Calculated values (MACE-MPA-0, MACE 0.3.16) of the volume per atom, shear modulus and formation energy are tabulated for 7 crystals of three elements.

| crystal | volume per atom (Å³) | shear modulus (GPa) | formation energy (eV/atom) |
|---|---|---|---|
| W3MoSi8 (C2/m) | 13.52 | 195 | -0.4004 |
| Ru4SiGe (Pmn2_1) | 13.61 | 98 | -0.2420 |
| CoPtSi2 (Pmc2_1) | 13.44 | 85 | -0.6268 |
| Si3GeC2 (P2_1) | 13.39 | 65 | 0.1420 |
| TaAlCu (Cmmm) | 14.96 | 57 | -0.1030 |
| TiTaRu4 (F-43m) | 15.41 | 54 | -0.1120 |
| Sc6Al2O (Fm-3m) | 19.29 | 45 | -0.9268 |

W3MoSi8 has the highest shear modulus (195 GPa) and Sc6Al2O the lowest shear modulus (45 GPa). Where the volume per atom is larger, the shear modulus is mostly lower.

W3MoSi8 and Si3GeC2 run against this. W3MoSi8 has the larger volume per atom (13.52 Å³ against 13.39 Å³), but its shear modulus, 195 GPa, is higher than the 65 GPa of Si3GeC2. The 4 crystals that contain silicon have a mean shear modulus of 111 GPa, the others one of 52 GPa.